Band gaps in crystals that contain oxygen

Calculated with PBE+U in GPAW: band gaps of 8 crystals that contain oxygen. Before these calculations, all structures had been relaxed with LDA. Unlike the other columns, the mean atomic mass needs no calculation. The formula fixes it.

| crystal | mean atomic mass (u) | band gap (eV) |
|---|---|---|
| Cu2SiO4 (I-42m) | 31.3 | 0.00 |
| FeSbO3 (R3m) | 45.1 | 0.82 |
| FeO (I-4m2) | 35.9 | 0.24 |
| InCuO (Cmme) | 64.8 | 0.00 |
| Ta3VO10 (Pm) | 53.8 | 1.36 |
| Sr2TiMnO6 (P4/mmm) | 37.4 | 0.00 |
| Li2HfO3 (C2/m) | 40.1 | 4.65 |
| TiMnPb2O6 (P4/mmm) | 61.3 | 0.00 |

No clear link between band gap and mean atomic mass appears here.